Calculated defect formation energy and gap between filled and empty levels of 8 point defects in crystals that contain sulfur. Method PBEsol, program Quantum ESPRESSO.

| crystal | crystal structure | defect | defect formation energy (eV) | gap between filled and empty levels (eV) |
|---|---|---|---|---|
| Zn2SeS | R3m | Se vacancy, cell of 27 atoms | 3.1 | 2.088 |
| Mg3ZnTe2S2 | Cmm2 | Te vacancy, cell of 31 atoms | 2.9 | 1.496 |
| SnSeS | – | Sn vacancy (next to 2 S and 4 Se), sheet, cell of 26 atoms | 3.7 | 0.823 |
| ZnCd5Se3S3 | P3m1 | S-on-Se antisite (site 3 of 3), cell of 36 atoms | −0.2 | 0.610 |
| SnS2 | Fd-3m | Cu interstitial, cell of 25 atoms | −0.4 | 0.000 |
| HfSnS4 | Imma | Sn vacancy, cell of 23 atoms | 3.8 | 0.000 |
| CrAuS2 | R-3m | H interstitial, cell of 33 atoms | 0.4 | 0.000 |
| Zn5CdS6 | P3m1 | Zn vacancy (site 1 of 5), cell of 35 atoms | 4.1 | 0.000 |

Averaged over the 3 crystals that contain selenium, gap between filled and empty levels is 1.174 eV. The remaining crystals average 0.299 eV. In this table, gap between filled and empty levels does not follow defect formation energy in any clear way. Defect energies are for neutral defects, with atoms exchanged with the pure elements.